## Densities of states near the Fermi level for a set of crystals that contain niobium

For 8 crystals that contain niobium, we calculated the densities of states near the Fermi level with LDA as implemented in SIESTA. The calculations used structures that had previously been relaxed with PBEsol. Unlike the other columns, the mean atomic mass was not calculated but taken from the formula.

| crystal | structure | mean atomic mass (u) | DOS within 0.2 eV of the Fermi level (states/eV per atom) |
|---|---|---|---|
| NbW2CN2 | C2 | 83.44 | 0.3 |
| NbWCN | P3m1 | 75.69 | 0.1 |
| NbAlRu2 | P4/mmm | 80.51 | 0.3 |
| NbInSi2 | R3m | 65.97 | 0.4 |
| Nb5Te4 | I4/m | 108.33 | 0.6 |
| TiNbCu4 | F-43m | 65.83 | 1.3 |
| TaNb2VN4 | R-3m | 59.22 | 0.6 |
| TaNbMo2 | Cmmm | 116.44 | 0.6 |

Across the table, the density of states near the Fermi level spans from 0.1 states/eV per atom for NbWCN up to 1.3 states/eV per atom for TiNbCu4. For these crystals, knowing the mean atomic mass says little about the density of states near the Fermi level. A mean density of states near the Fermi level of 0.3 states/eV per atom is found for the 3 crystals that contain nitrogen, while the other crystals average 0.6 states/eV per atom. NbInSi2 and TiNbCu4 have nearly the same mean atomic mass, 65.97 u and 65.83 u, but their density of states near the Fermi level differs clearly, 0.4 states/eV per atom against 1.3 states/eV per atom.